Calculated values of density and lattice parameter a follow for 8 crystals of the ReO3 type. Method: PBE. Program: VASP. Unlike the other columns, mean atomic mass follows from the formula alone.

| crystal | density (g/cm³) | a (Å) | mean atomic mass (u) |
|---|---|---|---|
| Cu3N | 6.04 | 3.83 | 51.2 |
| Ta3N | 12.48 | 4.20 | 139.2 |
| Ga3C | 4.36 | 4.38 | 55.3 |
| Mo3Si | 5.58 | 4.55 | 79.0 |
| MoS3 | 3.06 | 4.71 | 48.0 |
| ZrBr3 | 3.61 | 5.34 | 82.7 |
| Al3Cl | 1.21 | 5.43 | 29.1 |
| InSb3 | 4.16 | 5.76 | 120.0 |

- At the top of the range in lattice parameter a stands InSb3, with 5.76 Å. At the bottom stands Cu3N, with 3.83 Å.
- A larger lattice parameter a tends to go with a lower density, though not in every case.
- One exception: InSb3 has a larger lattice parameter a than MoS3, 5.76 Å against 4.71 Å, but a higher density, 4.16 g/cm³ against 3.06 g/cm³.